We calculate the density and volume per atom of 19 elemental crystals with PBE in the unnamed code and collect the values in the table below.

| crystal | structure | density (g/cm³) | volume per atom (Å³) |
|---|---|---|---|
| W | hcp | 18.47 | 16.5 |
| P | R32 | 2.82 | 18.2 |
| K | I4_1/amd | 0.85 | 76.5 |
| Rb | Pm-3m | 1.44 | 98.6 |
| Br | P-62m | 3.02 | 44.0 |
| Re | Cmcm | 19.35 | 16.0 |
| Cd | Pmmm | 6.83 | 27.3 |
| Sc | Cmcm | 3.02 | 24.7 |
| Rb | P4/mmm | 1.35 | 104.9 |
| Cs | P4_132 | 1.85 | 119.4 |
| Ag | Pm-3n | 9.72 | 18.4 |
| Si | P-6m2 | 2.49 | 18.8 |
| Ti | P2_13 | 4.57 | 17.4 |
| P | P6_422 | 2.56 | 20.1 |
| B | fcc | 3.05 | 5.9 |
| Ca | Cmmm | 1.59 | 41.9 |
| Mo | Fmmm | 9.66 | 16.5 |
| Co | Fmmm | 8.42 | 11.6 |
| Te | R-3 | 5.73 | 37.0 |

The volume per atom peaks at 119.4 Å³ for Cs and bottoms out at 5.9 Å³ for B. The volume per atom and the density largely move in opposite directions.

Ag breaks the pattern relative to B. Its volume per atom is larger (18.4 Å³ against 5.9 Å³), and still its density is higher (9.72 g/cm³ against 3.05 g/cm³). Ag takes up more volume per atom than B, yet it is denser. The reason is the heavier atoms of Ag, with a mean atomic mass of 108 u compared with 11 u, and density is mass per volume.